# Crystals of space group Fd-3m, calculated density of states near the Fermi level and Fermi velocity

The following table gives density of states near the Fermi level and Fermi velocity for 12 crystals of space group Fd-3m. These are calculated values, obtained with FLEUR MaX-R8.1 at the LDA (VWN) level. Relaxed structures from PBEsol served as the starting point for these calculations. The mean atomic mass column comes from the formula alone and involves no calculation.

```
crystal  DOS within 0.2 eV of the Fermi level (states/eV per atom)  mean atomic mass (u)  mean Fermi velocity (×10⁵ m/s)
LiAl                                                          0.18                    17                             5.5
NaIn                                                          0.24                    69                             7.7
AlAg                                                          0.45                    67                             9.2
LiZn                                                          0.30                    36                            10.1
LiCd                                                          0.33                    60                            10.3
InAg                                                          0.38                   111                            11.2
InCd                                                          0.41                   114                            11.6
MgZn                                                          0.34                    45                            11.9
ZnAu                                                          0.25                   131                            14.1
ZnAg                                                          0.25                    87                            14.2
CdAg                                                          0.25                   110                            14.8
ZnCd                                                          0.36                    89                            15.2
```

The density of states near the Fermi level shows no clear dependence on the mean atomic mass in these results.